The band gaps shown here were calculated for 9 crystals of space group C2/m that contain oxygen with FLEUR MaX-R8.1 at the revPBE level. The geometries come from a prior relaxation with PBE. Mean atomic mass follows from the formula alone and is not a result of the calculations.

```json
[
  {"crystal": "Sr2RuSnO6", "band gap (eV)": 0.0, "mean atomic mass (u)": 49.10},
  {"crystal": "Sr2TaSnO6", "band gap (eV)": 0.0, "mean atomic mass (u)": 57.09},
  {"crystal": "Zr2TiSiO8", "band gap (eV)": 1.5, "mean atomic mass (u)": 32.20},
  {"crystal": "TiSiSn2O8", "band gap (eV)": 1.7, "mean atomic mass (u)": 36.78},
  {"crystal": "Ga2O3", "band gap (eV)": 2.1, "mean atomic mass (u)": 37.49},
  {"crystal": "Mg6ZnCdO8", "band gap (eV)": 2.6, "mean atomic mass (u)": 28.23},
  {"crystal": "AlGaO3", "band gap (eV)": 3.2, "mean atomic mass (u)": 28.94},
  {"crystal": "LiNbO3", "band gap (eV)": 3.7, "mean atomic mass (u)": 29.57},
  {"crystal": "Al2O3", "band gap (eV)": 4.6, "mean atomic mass (u)": 20.39}
]
```

A higher mean atomic mass tends to come with a smaller band gap. Ga2O3 and Zr2TiSiO8 go against this. Ga2O3 has the higher mean atomic mass (37.49 u against 32.20 u), yet its band gap, 2.1 eV, is larger than that of Zr2TiSiO8, 1.5 eV. Splitting the table by whether the crystals contain tin gives a mean band gap of 0.6 eV for those 3 and 3.0 eV for the others.